The mean nearest-neighbour distance, density and density of states near the Fermi level of crystals that contain cobalt

Here we compare 6 crystals that contain cobalt by their mean nearest-neighbour distance, density and density of states near the Fermi level. The values are not measured but calculated, with revPBE in Quantum ESPRESSO 7.5. Note the difference in kind: the mean atomic mass comes from the formula, not from the calculations.

```
crystal     structure  mean nearest-neighbour distance (Å)  mean atomic mass (u)  density (g/cm³)  DOS within 0.2 eV of the Fermi level (states/eV per atom)
Co2PI           P-6m2                                 2.44                    69             7.01                                                        0.8
CoSi        CsCl type                                 2.42                    44             6.61                                                        0.8
CoSi        rock salt                                 2.34                    44             5.64                                                        0.8
CoSi         P6_3/mmc                                 2.25                    44             4.80                                                        0.9
CoNi2Si6       I4/mmm                                 2.33                    38             4.80                                                        0.2
CoSi      zinc blende                                 2.21                    44             4.34                                                        0.5
```

No crystal in the table exceeds Co2PI in density, which reaches 7.01 g/cm³ there, and none falls below CoSi (zinc blende), at 4.34 g/cm³. There is a tendency for mean nearest-neighbour distance and density to go together: a larger mean nearest-neighbour distance generally comes with a higher density.